### Computed gap between filled and empty levels and defect formation energy for tellurium vacancies

The table brings together 8 tellurium vacancies and their gap between filled and empty levels and defect formation energy, every figure the result of a calculation with r2SCAN+rVV10, run in VASP.

| crystal | crystal structure | defect | gap between filled and empty levels (eV) | defect formation energy (eV) |
|---|---|---|---|---|
| WMoTe2Se2 | P3m1 | Te vacancy (next to 3 Mo), cell of 23 atoms | 0.000 | 2.60 |
| GeBiSbTe4 | R3m | Te vacancy (next to 3 Ge and 3 Sb), cell of 27 atoms | 0.169 | 2.23 |
| Ge4TeSe2S | Pm | Te vacancy, cell of 31 atoms | 0.700 | 1.83 |
| W3MoTe4Se4 | Pm | Te vacancy (site 1 of 4), cell of 23 atoms | 0.000 | 2.84 |
| Mo4Te5S3 | Cm | Te vacancy (site 2 of 5), cell of 23 atoms | 0.043 | 2.77 |
| WMo3Te7Se | P3m1 | Te vacancy (site 7 of 7), cell of 35 atoms | 0.419 | 2.77 |
| Ge4Sb2Te7 | R-3m | Te vacancy (site 2 of 4), cell of 51 atoms | 0.000 | 1.61 |
| MoTeSe | P6_3mc | Te vacancy, cell of 23 atoms | 0.262 | 2.65 |

There is no obvious pattern linking the gap between filled and empty levels to the defect formation energy in this set.

These energies are for neutral defects, with atoms exchanged against the pure elements.